For 15 crystals that contain carbon, we calculated the volume per atom and density. The calculations used PBE and were carried out in GPAW 26.7.0. The mean atomic mass comes from the formula alone, not from the calculations.

| crystal | structure | volume per atom (Å³) | density (g/cm³) | mean atomic mass (u) |
|---|---|---|---|---|
| Si9GeC2 | P3m1 | 17.6 | 2.75 | 29.1 |
| Si2PbC3 | P3m1 | 13.0 | 6.37 | 49.9 |
| RbB2C6 | Amm2 | 14.7 | 2.25 | 19.9 |
| Si5Ge3C4 | Pm | 13.8 | 4.08 | 33.9 |
| Si3Ge3SnC | Cm | 20.2 | 4.46 | 54.1 |
| Li6CS | P-6m2 | 12.5 | 1.43 | 10.7 |
| Al4C | R-3m | 19.8 | 2.01 | 24.0 |
| GeCO4 | P4/nbm | 7.9 | 5.18 | 24.8 |
| ZrSi4Ge4SnC2 | Pmm2 | 19.4 | 4.54 | 53.1 |
| Ta3V2CrC6 | P-6 | 11.0 | 9.68 | 64.1 |
| ZrHfWC | P-6m2 | 16.5 | 11.70 | 116.4 |
| Sc3CdC | Pm-3m | 19.0 | 4.54 | 51.9 |
| In6Te2C3S | Cm | 24.4 | 5.75 | 84.4 |
| Si4Ge5Pb2C | P3m1 | 23.0 | 5.42 | 75.2 |
| Si3C | R3m | 14.9 | 2.68 | 24.1 |

The density is highest for ZrHfWC (11.70 g/cm³) and lowest for Li6CS (1.43 g/cm³). Look down the table, and a pattern appears. A higher density generally goes with a higher mean atomic mass. Si2PbC3 and Si3Ge3SnC go against this tendency. Si2PbC3 has the higher density, 6.37 g/cm³ against 4.46 g/cm³. Yet its mean atomic mass is lower, 49.9 u against 54.1 u. Heavier atoms alone do not make a crystal dense. In Si3Ge3SnC, each atom claims 20.2 Å³, against 13.0 Å³ in Si2PbC3. That extra space leaves Si3Ge3SnC with the lower density. Density is mean atomic mass over volume per atom, and here the volume wins. GeCO4 and Si5Ge3C4 also go against the trend. GeCO4 has the higher density, at 5.18 g/cm³ against 4.08 g/cm³. Yet its mean atomic mass of 24.8 u is lower than the 33.9 u of Si5Ge3C4. Si5Ge3C4 is built from heavier atoms than GeCO4. Even so, its density is lower. Each atom in Si5Ge3C4 has 13.8 Å³ of room, while in GeCO4 it has only 7.9 Å³. Because density is mass per volume, the looser packing decides the outcome.

Computing a crystal's properties does not show that it can be made. Several of these crystals exist only on paper.